# Density and mean nearest-neighbour distance of crystals of space group I4/mmm that contain phosphorus: calculated values

For each of 9 crystals of space group I4/mmm that contain phosphorus, the density and mean nearest-neighbour distance were calculated with PBEsol using Quantum ESPRESSO and are given in the table below.

| crystal | density (g/cm³) | mean nearest-neighbour distance (Å) |
|---|---|---|
| CsTi2P2 | 3.8 | 2.70 |
| Na3P | 2.0 | 3.00 |
| BaNi2P2 | 5.9 | 2.44 |
| LiNi2P2 | 4.9 | 2.32 |
| LaFe2P2 | 6.8 | 2.36 |
| BaRu2P2 | 6.9 | 2.52 |
| BaIr2P2 | 10.0 | 2.55 |
| CaFe2P2 | 5.1 | 2.34 |
| SrFe2P2 | 5.5 | 2.37 |

No clear relation between the mean nearest-neighbour distance and the density is apparent in these data. The extremes of density are 10.0 g/cm³ for BaIr2P2 and 2.0 g/cm³ for Na3P.